For 6 films with (001) faces, the band gap and electron affinity were calculated with PBEsol using Quantum ESPRESSO, and the results are collected in the table below.

| crystal | crystal structure | film | band gap (eV) | electron affinity (eV) |
|---|---|---|---|---|
| Sr2TiO4(001) | I4/mmm | 6.3 Å | 1.9 | 2.1 |
| HfO2(001) | P4_2/mnm | 4.8 Å | 2.6 | 2.1 |
| AlHO2(001) | Pa-3 | 9.5 Å | 4.2 | 2.7 |
| LiCl(001) | rock salt | 10.2 Å | 5.9 | 1.2 |
| SiGe7(001) | C2/m | 8.0 Å, H-capped | 1.1 | 3.4 |
| SnS2(001) | Fd-3m | 7.8 Å | 1.0 | 5.0 |

Of the crystals listed, LiCl(001) has the largest band gap, at 5.9 eV, and SnS2(001) the smallest band gap, at 1.0 eV. The electron affinity and the band gap broadly move in opposite directions: entries whose electron affinity is larger mostly have a band gap that is smaller. AlHO2(001) and Sr2TiO4(001) illustrate an exception: the electron affinity of AlHO2(001) (2.7 eV) is larger than that of Sr2TiO4(001) (2.1 eV), but the band gap of AlHO2(001) (4.2 eV) is larger than that of Sr2TiO4(001) (1.9 eV).